The table lists the band gaps of 11 crystals that contain zinc, calculated with SCAN in GPAW. Before the property calculations, each structure was relaxed with PBEsol. The mean atomic mass was obtained from the formula of each crystal, not calculated.

```
crystal,structure,mean atomic mass (u),band gap (eV)
ZnSnN2,R3m,53,0.0
TiZn,CsCl type,57,0.0
ZnRe2,I4/mmm,146,0.0
ZnHgSi2B4C2,Pm,39,0.0
LiZn,Fd-3m,36,0.0
Mg3ZnS4,Pm-3m,33,0.5
LuZnAgP2,P3m1,82,0.6
ZnO,rock salt,41,1.5
ZnCd3S4,Pm,66,1.6
MgZnO2,P3m1,30,2.2
ZnS,P6_3mc,49,2.7
```

The mean band gap is 1.6 eV among the 3 crystals that contain sulfur and 0.5 eV among the rest. No clear trend connects band gap with mean atomic mass in this set.